# Results for crystals of space group P4/mmm: volume per atom, elastic constant C13, transverse speed of sound and elastic constant C11

Listed here are volume per atom, elastic constant C13, transverse speed of sound and elastic constant C11 for 8 crystals of space group P4/mmm. The values were obtained from calculations with PBEsol in GPAW 26.7.0.

```
crystal    volume per atom (Å³)  C13 (GPa)  transverse speed of sound (km/s)  C11 (GPa)
BaSrHf2O6                  14.2       77.7                             3.626        362
SrHf2SnO6                  13.9       87.3                             3.437        385
VWSi2Ge2                   13.8       96.2                             4.198        312
SrMgS2                     22.7       24.5                             3.474        110
ZnPt                       14.0      174.2                             2.178        332
Cs2TaNbO6                  13.8       95.5                             4.017        370
CsBe4P3                    16.6       25.6                             3.664        153
NbAlCo2                    12.5      159.6                             3.563        335
```

In general, the elastic constant C13 is lower where the volume per atom is larger. Not all crystals follow this pattern. For ZnPt, the volume per atom is 14.0 Å³ and thus larger than the 13.8 Å³ of Cs2TaNbO6, while the elastic constant C13 of ZnPt (174.2 GPa) is higher than that of Cs2TaNbO6 (95.5 GPa). For SrHf2SnO6 and ZnPt, the values of volume per atom lie close together (13.9 Å³, 14.0 Å³), whereas those of elastic constant C13 do not (87.3 GPa, 174.2 GPa). Averaged over the 3 crystals that contain strontium, the volume per atom is 16.9 Å³. The remaining crystals average 14.1 Å³. Of the listed crystals, SrMgS2 has the largest volume per atom, at 22.7 Å³, and NbAlCo2 the smallest, at 12.5 Å³.